## Calculated minimum direct gaps across crystals with the cubic perovskite structure

Using FLEUR with PBEsol, we calculated the minimum direct gaps of 7 crystals with the cubic perovskite structure, and the results are collected in the table. Geometries come from an earlier relaxation with r2SCAN. Unlike the other columns, the mean atomic mass comes directly from the formula, not from calculation.

| crystal | minimum direct gap (eV) | mean atomic mass (u) |
|---|---|---|
| RbPbBr3 | 1.56 | 106 |
| HfGeO3 | 1.81 | 60 |
| CaZrO3 | 3.57 | 36 |
| BaZrO3 | 3.34 | 55 |
| SnPbO3 | 2.41 | 75 |
| SrZrO3 | 3.56 | 45 |
| BaSnO3 | 1.22 | 61 |

Across the table, mean atomic mass mostly falls as minimum direct gap increases, so a larger minimum direct gap tends to mean a lower mean atomic mass. For RbPbBr3 (minimum direct gap 1.56 eV, mean atomic mass 106 u) and BaSnO3 (minimum direct gap 1.22 eV, mean atomic mass 61 u), the tendency fails: the larger minimum direct gap belongs to RbPbBr3, yet its mean atomic mass is higher. Among all entries, CaZrO3 shows the largest minimum direct gap (3.57 eV) and BaSnO3 the smallest (1.22 eV). Averaged over the 3 crystals that contain zirconium, the minimum direct gap is 3.49 eV. For the rest, it is 1.75 eV.